**Table of volume per atom and minimum direct gap for crystals that contain thallium**

Here are volume per atom and minimum direct gap for 15 crystals that contain thallium. The calculations used rev-vdW-DF2 and were carried out in VASP. Unlike the other columns, the mean atomic mass needs no calculation. It is fixed by the formula.

```
crystal,mean atomic mass (u),volume per atom (Å³),minimum direct gap (eV)
TlI (P6_3/mmc),166,53.02,2.708
TlI (CsCl type),166,37.07,1.947
Tl2ICl (Amm2),143,35.49,1.586
LuTlPI (R3m),134,30.46,2.316
AlTlBr4 (C2/m),92,29.73,2.905
Al2InTlBr8 (P-1),84,29.66,2.239
LuTlSe2 (R-3m),134,27.68,1.725
Ti2Tl2AsPSe10 (Cm),88,27.49,0.686
ScTlSe2 (R-3m),102,25.79,1.037
Tl2O (R-3m),142,23.33,0.535
TlF (Pbcm),112,21.54,2.910
TlF (P4/nmm),112,21.51,2.884
Tl3As5O9 (P31m),67,19.52,2.913
GaTlO2 (P4mm),77,18.24,1.447
TlAgTeO3 (Iba2),81,17.74,2.067
```

Crystals with a higher mean atomic mass mostly have a larger volume per atom as well. Compare Tl2O with AlTlBr4. The mean atomic mass of Tl2O, 142 u, is higher than the 92 u of AlTlBr4. The volume per atom of Tl2O, 23.33 Å³, is smaller than the 29.73 Å³ of AlTlBr4. This goes against the tendency. TlF (Pbcm) and Al2InTlBr8 are a further exception. TlF (Pbcm) has the higher mean atomic mass, at 112 u against 84 u. Its volume per atom is still smaller, at 21.54 Å³ against 29.66 Å³.